This report covers 10 crystals that contain silicon. Their mean nearest-neighbour distance and density were obtained from rev-vdW-DF2 calculations carried out in CP2K 2026.2 and are given in the following table. Unlike the other columns, the mean atomic mass was not calculated but derived from the formula. Whether every one of these crystals can be prepared is not shown by calculations of this kind, and some exist only on paper.

| crystal | mean nearest-neighbour distance (Å) | density (g/cm³) | mean atomic mass (u) |
|---|---|---|---|
| SiO2 (P3_121) | 1.6281 | 2.692 | 20.0 |
| SiC (R3m) | 1.8917 | 3.189 | 20.0 |
| Si2GeSn (Cm) | 2.4623 | 4.158 | 61.9 |
| SiGe4 (C2/m) | 2.4470 | 4.542 | 63.7 |
| NbVMoSi6 (P2) | 2.5190 | 5.469 | 45.4 |
| VSiGe (I4mm) | 2.6024 | 6.008 | 50.6 |
| HfTiSi3Ge (C2) | 2.6210 | 6.696 | 63.9 |
| Cr3Si (Pm-3n) | 2.3126 | 6.741 | 46.0 |
| ZrHfPdSi (Pm) | 2.6460 | 9.165 | 101.1 |
| W3Si4Ge2 (C2/m) | 2.6201 | 10.400 | 89.9 |

On the whole, mean nearest-neighbour distance and density move in the same direction across the table, although individual crystals depart from this. This does not hold for NbVMoSi6 and Cr3Si. The mean nearest-neighbour distance is 2.5190 Å for NbVMoSi6 and 2.3126 Å for Cr3Si, while the density is 5.469 g/cm³ and 6.741 g/cm³, so the density of NbVMoSi6 is lower.